## Calculated minimum direct gaps of crystals of space group Cm

We calculated the minimum direct gaps of 10 crystals of space group Cm using LDA (VWN) as implemented in FLEUR. The table below collects the values. The atomic positions and cells came from an earlier relaxation with PBEsol. The column of mean atomic masses derived from the formulas, not from the calculations.

| crystal | mean atomic mass (u) | minimum direct gap (eV) |
|---|---|---|
| Ga3InP4 | 56.0 | 1.02 |
| Zn2SeS | 60.4 | 1.44 |
| RbGeI2Br | 98.4 | 0.78 |
| MgZnO2 | 30.4 | 1.92 |
| Cd3SeS2 | 80.1 | 0.66 |
| Ge2TeS | 76.2 | 0.45 |
| TlGeI2Br | 122.1 | 0.90 |
| Al2GaIn3N6 | 46.0 | 0.81 |
| Sc2GaInO6 | 37.0 | 3.45 |
| Sc2GaInS6 | 46.7 | 1.60 |

At one end of the range was Sc2GaInO6, with a minimum direct gap of 3.45 eV. At the other was Ge2TeS, with 0.45 eV. Broadly, the crystals with the higher mean atomic masses were those with the smaller minimum direct gaps.

One exception was Zn2SeS compared with Al2GaIn3N6. Its mean atomic mass was higher, at 60.4 u versus 46.0 u, but its minimum direct gap, at 1.44 eV, was larger than the 0.81 eV of Al2GaIn3N6. The 3 crystals that contain germanium had a mean minimum direct gap of 0.71 eV, the rest one of 1.56 eV.